### Calculated gap between filled and empty levels and maximum atomic spin moment of point defects in crystals that contain tellurium

Calculations with r2SCAN, carried out in the unnamed plane-wave code, provide the gap between filled and empty levels and maximum atomic spin moment of the 18 point defects in crystals that contain tellurium listed below.

\begin{tabular}{lrrrr}
\hline
crystal & crystal structure & defect & gap between filled and empty levels (eV) & max. spin moment of an atom (μB) \\
\hline
Zn4CdTeSe4 & R3m & Se vacancy (site 1 of 4), cell of 29 atoms & 0.117 & 0.00 \\
InBi2SbTe4S2 & – & Mg-doped, sheet, cell of 20 atoms & 0.000 & 0.11 \\
GaTeCl & – & Si-doped, sheet, cell of 36 atoms & 0.746 & 0.13 \\
Mg2Zn4Te5Se & P3m1 & Zn-on-Te antisite (site 5 of 5), cell of 36 atoms & 0.000 & 0.22 \\
Ga2Ag2Te3S & C2 & As-doped, cell of 32 atoms & 0.112 & 0.27 \\
Ga2TeS2 & I4\_1md & 25\% As & 0.869 & 0.36 \\
NbAu3Te4 & P-43m & Cd-doped, cell of 32 atoms & 0.152 & 0.41 \\
Ga2Te3 & I4\_1md & P-doped, cell of 30 atoms & 0.223 & 0.46 \\
In4CuAg3Te8 & P-4 & Zr-doped, cell of 32 atoms & 0.000 & 0.57 \\
ZnCd4Te4Se & I-4m2 & Te-on-Cd antisite (next to 2 Se and 2 Te), cell of 30 atoms & 0.344 & 0.68 \\
WTeSe & – & W-on-Te antisite, sheet, cell of 36 atoms & 0.000 & 0.89 \\
HgTe & zinc blende & Ni-doped, cell of 32 atoms & 0.000 & 1.06 \\
Ni3TeO6 & R3 & S-doped, cell of 40 atoms & 1.407 & 1.65 \\
CoMoTeO6 & – & Co vacancy, sheet, cell of 35 atoms & 0.059 & 2.95 \\
AlCd2AgTe4 & Amm2 & 12.5\% Fe & 0.408 & 3.39 \\
GaIn3Te4 & I-42m & Fe-doped, cell of 32 atoms & 0.085 & 3.57 \\
GeTe & R3m & 12.5\% Cr & 0.000 & 3.98 \\
Cs2MnTe2 & C2/c & Ag-doped, cell of 30 atoms & 0.068 & 4.35 \\
\hline
\end{tabular}

The maximum atomic spin moment and the gap between filled and empty levels of these crystals do not appear to be related in any clear way. The maximum atomic spin moment ranges from 0.00 μB for the Se vacancy in Zn4CdTeSe4 to 4.35 μB for Ag-doped Cs2MnTe2.